What follows is a table of density of states near the Fermi level and work function for 13 films with (001) faces, computed with PBEsol in the unnamed plane-wave code.

```
crystal	crystal structure	film	DOS within 0.2 eV of the Fermi level (states/eV per atom)	work function (eV)
ThN(001)	rock salt	5.1 Å	1.3	3.3
V4Pd5(001)	I4/mmm	3.7 Å	1.2	4.6
Ti2N(001)	rutile	6.0 Å	1.1	3.2
Ir(001)	fcc	15.3 Å	1.1	5.7
ThSb(001)	rock salt	18.9 Å	0.8	3.5
IrO2(001)	Pa-3	9.7 Å	0.7	5.5
PtSi(001)	Pnma	5.9 Å	0.5	4.8
NiGe(001)	–	12 Å, Ge at the surface	0.5	4.5
PdSi(001)	–	12 Å, Si at the surface	0.4	4.6
Hf3CN2(001)	Immm	14.5 Å	0.3	2.9
Nb4O5(001)	P4_2/nmc	7.2 Å	0.3	4.1
TiC(001)	–	13 Å, Ti at the surface	0.1	4.6
YP(001)	rock salt	16.8 Å	0.1	4.2
```

There is no clear pattern linking the work function to the density of states near the Fermi level in these data.